For 15 crystals that contain nickel, the shear modulus, elastic constant C44 and volume per atom given below were calculated with PET-OMat-S, using UPET 0.3.1. It cannot be inferred from these calculations that all of the crystals are obtainable in practice, and some have so far been proposed only theoretically.

```
crystal             shear modulus (GPa)  C44 (GPa)  volume per atom (Å³)
FeNi2Bi3S8 (R-3m)                  27.4         28                21.261
Li2GaNi3 (R-3m)                    48.1         43                13.091
AlFeNiAg (F-43m)                   24.3         57                13.765
FeCo3Ni (R3m)                      76.8         62                10.996
LuCoNiO4 (R3m)                     49.6         63                11.989
Ni3Pt3Sn2 (P-4m2)                  59.0         64                14.961
CaHfNi10 (P6/mmm)                  75.5         71                13.064
MnCo6Ni5 (P3m1)                    91.6         74                10.786
Co2Ni2Pt (R3m)                     98.3         79                12.085
MnFe2Ni9 (P-3m1)                   93.9         81                11.105
TiAlCoNi (P4mm)                    58.1         83                12.745
Co6NiPdSi8 (R3)                    93.2         87                11.313
V2GaNiN (P4/mmm)                   66.0         90                11.736
Ni3Ge (Cu3Au type)                 87.7        108                11.359
Fe2Ni5Pt (P4/mmm)                  93.9        130                11.716
```

Co2Ni2Pt has the highest shear modulus in the table, 98.3 GPa. The lowest value, 24.3 GPa, belongs to AlFeNiAg. The volume per atom tends to fall as the shear modulus rises across the table. Although Co2Ni2Pt has a higher shear modulus than FeCo3Ni (98.3 GPa and 76.8 GPa), its volume per atom of 12.085 Å³ is larger than the 10.996 Å³ of FeCo3Ni.